Calculated defect formation energy, outward shift of the neighbours and gap between filled and empty levels of point defects in crystals that contain aluminium

The defect formation energy, outward shift of the neighbours and gap between filled and empty levels of the 6 point defects in crystals that contain aluminium in the following table are calculated values, obtained with PBEsol as implemented in GPAW.

\begin{tabular}{lrrrrr}
\hline
crystal & crystal structure & defect & defect formation energy (eV) & mean outward shift of neighbours (Å) & gap between filled and empty levels (eV) \\
\hline
Al2AsP & P3m1 & As vacancy, cell of 35 atoms & 3.598 & -0.165 & 0.00 \\
GaAlAs2 & P3m1 & Al vacancy (site 3 of 3), cell of 35 atoms & 3.731 & -0.282 & 0.00 \\
Al2SbAs & P-4m2 & As vacancy, cell of 31 atoms & 3.607 & -0.337 & 0.00 \\
AlGaInAs3 & P3m1 & Ga-on-Al antisite, cell of 24 atoms & 0.262 & 0.007 & 0.09 \\
AlInP2 & R3m & P-on-In antisite, cell of 28 atoms & 1.747 & -0.097 & 0.51 \\
Al5Ga2As7 & C2 & Ga-on-Al antisite (site 3 of 3), cell of 28 atoms & 0.255 & 0.006 & 1.31 \\
\hline
\end{tabular}

There is a general tendency for the gap between filled and empty levels to be smaller in crystals whose defect formation energy is higher. The P-on-In antisite in AlInP2 and the Ga-on-Al antisite in AlGaInAs3 go against this: the P-on-In antisite in AlInP2 has the higher defect formation energy of the two (1.747 eV against 0.262 eV), yet its gap between filled and empty levels is larger (0.51 eV against 0.09 eV).

The energies listed are for neutral defects, where atoms are exchanged with the pure elements.